# Calculated work function and density of states near the Fermi level for films that contain nitrogen

This table covers 9 films that contain nitrogen. Its columns hold the work function and density of states near the Fermi level, which we obtain from optB88-vdW calculations in CP2K. The structures come from an earlier relaxation with PBEsol.

| crystal | crystal structure | film | work function (eV) | DOS within 0.2 eV of the Fermi level (states/eV per atom) |
|---|---|---|---|---|
| ZrHfN2(11-20) | P-6m2 | 9.4 Å | 3.99 | 0.503 |
| Zr2HfN3(010) | C2/m | 14.4 Å | 3.49 | 0.367 |
| Ti3CN2(010) | Immm | 8.5 Å | 3.48 | 0.316 |
| TiMoN(100) | I-4m2 | 8.4 Å | 3.83 | 0.730 |
| VMoN2(11-20) | P-6m2 | 4.2 Å | 4.35 | 0.611 |
| HfTi2CN2(010) | Imm2 | 8.7 Å | 3.28 | 0.312 |
| Zr3CN2(10-10) | P-3m1 | 5.6 Å | 3.82 | 0.523 |
| TiNb2CN2(010) | Imm2 | 8.7 Å | 3.35 | 0.470 |
| Ti5NbN6(100) | C2/m | 13.5 Å | 3.57 | 0.401 |

VMoN2(11-20) has the largest work function in the table, 4.35 eV, and HfTi2CN2(010) has the smallest work function, 3.28 eV. On the whole, the crystals with the higher density of states near the Fermi level also have the larger work function.

The tendency fails for TiNb2CN2(010) against Zr2HfN3(010): the density of states near the Fermi level of TiNb2CN2(010) is higher (0.470 states/eV per atom versus 0.367 states/eV per atom), and still its work function is smaller (3.35 eV versus 3.49 eV). The 5 crystals that contain titanium have a mean work function of 3.50 eV, while the others average 3.91 eV.